Using UPET at the PET-OMat-S level, I obtained the distance to the site's neighbours and change in volume per atom for 10 point defects in crystals that contain carbon, as tabulated below.

| crystal | crystal structure | defect | mean distance to neighbours (Å) | change in volume (%) |
|---|---|---|---|---|
| TiSi4C5 | R3m | 20% N | 1.94 | −2.10 |
| CaC2 | C2/c | N-doped, cell of 24 atoms | 1.19 | −0.68 |
| SiC | P3m1 | 5% N | 1.92 | −0.66 |
| TaC | rock salt | Ir-doped, cell of 32 atoms | 2.22 | −0.27 |
| Si4PbC5 | P3m1 | N-doped, cell of 30 atoms | 1.97 | −0.19 |
| Ti2NbCN2 | P-3m1 | 11.1% Ta | 2.16 | 0.09 |
| Si2GeC | R3m | Al-doped, cell of 32 atoms | 2.12 | 0.36 |
| TiTa3C4 | Pm-3m | Nb-doped, cell of 32 atoms | 2.27 | 0.57 |
| HfNbAlC | P-6m2 | 8.33% Zr | 2.29 | 0.66 |
| Si4GeC3 | Amm2 | 8.33% B | 2.02 | 1.12 |

At the upper end of the change in volume per atom values lies Si4GeC3 with 8.33% B with 1.12 %. At the lower end lies TiSi4C5 with 20% N with −2.10 %. In general, the distance to the site's neighbours is larger where the change in volume per atom is larger, although the trend is not strict. An exception is found for Si4GeC3 with 8.33% B and Ir-doped TaC: the change in volume per atom of Si4GeC3 with 8.33% B is larger (1.12 % against −0.27 %), yet its distance to the site's neighbours is smaller (2.02 Å against 2.22 Å).